The density and band gap of crystals of space group Immm that contain oxygen

The values in the table were not taken from experiment but calculated with PBE in GPAW: they gave the density and band gap of 16 crystals of space group Immm that contain oxygen. The mean atomic mass needed no calculation of the kind described above, since it followed from the formula alone.

| crystal | mean atomic mass (u) | density (g/cm³) | band gap (eV) |
|---|---|---|---|
| ZrNb2O6 | 41 | 6.5 | 0.000 |
| GePb3O8 | 69 | 8.5 | 0.000 |
| HfSi2SnO8 | 40 | 6.4 | 2.313 |
| HfSi3O8 | 33 | 5.8 | 3.572 |
| SiGe2SnO8 | 35 | 5.8 | 1.634 |
| Ge3PbO8 | 46 | 7.0 | 0.156 |
| Ti3SiO8 | 25 | 4.1 | 1.575 |
| WSiGe2O8 | 40 | 6.8 | 0.000 |
| Ti3GeO8 | 29 | 4.5 | 1.399 |
| TiSi2SnO8 | 29 | 4.9 | 1.851 |
| Mg2ZnO3 | 27 | 4.6 | 2.693 |
| Mg4CdO5 | 29 | 4.6 | 2.216 |
| ZrSi2SnO8 | 33 | 5.2 | 2.312 |
| Na2CrO2 | 26 | 3.1 | 0.000 |
| Zr2TiO6 | 36 | 5.7 | 1.751 |
| Zr2NbO6 | 41 | 6.3 | 0.000 |

On the whole, the mean atomic mass was higher where the density was higher. Comparing WSiGe2O8 with Zr2NbO6 gave a counterexample. The density of WSiGe2O8, 6.8 g/cm³, was higher than that of Zr2NbO6, 6.3 g/cm³, whereas its mean atomic mass, 40 u, was lower than the 41 u found for Zr2NbO6. The crystal Zr2NbO6 was the less dense of the two, although its atoms were heavier than those of WSiGe2O8. The reason was that they took up more room: the volume per atom was 10.8 Å³ against 9.9 Å³. Since density is the mean atomic mass divided by the volume per atom, the extra volume more than offset the extra mass. At one end of the range stood GePb3O8, with a density of 8.5 g/cm³, the highest density in the table. At the other end stood Na2CrO2, with 3.1 g/cm³. The series TiSi2SnO8 4.9 g/cm³, ZrSi2SnO8 5.2 g/cm³, HfSi2SnO8 6.4 g/cm³ replaced a single element by the next one down its group, and each replacement raised the density. For the 5 entries that contain germanium, the mean density came to 6.5 g/cm³, whereas the other entries gave 5.2 g/cm³. Band gaps calculated with PBE are usually smaller than measured ones. Calculations with PBE usually overestimate volumes slightly, which leads to densities that are slightly too low.